For 8 crystals that contain vanadium, the density of states near the Fermi level, mean nearest-neighbour distance, density and Fermi velocity were calculated with SCAN using GPAW, and the results are collected in the table.

```
crystal   structure  DOS within 0.2 eV of the Fermi level (states/eV per atom)  mean nearest-neighbour distance (Å)  density (g/cm³)  mean Fermi velocity (×10⁵ m/s)
TaVW2          Pmmm                                                       0.86                                 2.72             16.1                           5.167
VPd3     Cu3Au type                                                       0.77                                 2.74             10.6                           3.062
VRuGe         P-6m2                                                       0.65                                 2.52              9.0                           4.405
VMn       CsCl type                                                       0.24                                 2.48              7.5                           6.251
VC        rock salt                                                       0.54                                 2.07              5.9                           4.916
VH        rock salt                                                       0.76                                 1.96              5.7                           2.850
VB2          P6/mmm                                                       0.39                                 1.91              5.2                           5.099
VCl       rock salt                                                       0.80                                 2.65              3.8                           4.645
```

In this set, the mean nearest-neighbour distance was largest for VPd3, with 2.74 Å, and smallest for VB2, with 1.91 Å. Crystals with a larger mean nearest-neighbour distance mostly had a higher density of states near the Fermi level as well. VMn did not follow this tendency. Its mean nearest-neighbour distance was larger than that of VH (2.48 Å against 1.96 Å), yet its density of states near the Fermi level was lower, at 0.24 states/eV per atom against 0.76 states/eV per atom.